How sheets that contain sulfur compare: electron affinity, ionisation energy and band gap

This table covers 7 sheets that contain sulfur. Its columns show the electron affinity, ionisation energy and band gap. Each value is the result of a calculation with PBE+D3(BJ), done in PySCF 2.15.1.

| crystal | form | electron affinity (eV) | ionisation energy (eV) | band gap (eV) |
|---|---|---|---|---|
| GaS | 2 layers | 3.94 | 6.03 | 2.09 |
| GeS2 | 4 layers | 4.56 | 5.65 | 1.09 |
| GaInSeS | 3 layers | 4.71 | 5.62 | 0.91 |
| InS | turned 180°, S over S | 4.82 | 6.32 | 1.49 |
| SnSeS | single layer | 5.25 | 6.18 | 0.92 |
| SnS2 | 2 layers | 5.33 | 6.76 | 1.43 |
| Sn2Se3S | single layer | 5.50 | 6.26 | 0.76 |

At the top for ionisation energy stands SnS2, with 6.76 eV. At the bottom stands GaInSeS, with 5.62 eV. The electron affinity and the ionisation energy tend to rise together. Where the electron affinity is larger, the ionisation energy is usually higher too. GaInSeS and GaS go against the trend. The electron affinity is 4.71 eV for GaInSeS and 3.94 eV for GaS. But the ionisation energy is 5.62 eV for GaInSeS and 6.03 eV for GaS, so it is lower for GaInSeS. 3 crystals in the table contain tin. Their mean ionisation energy is 6.40 eV. For the rest, it is 5.91 eV.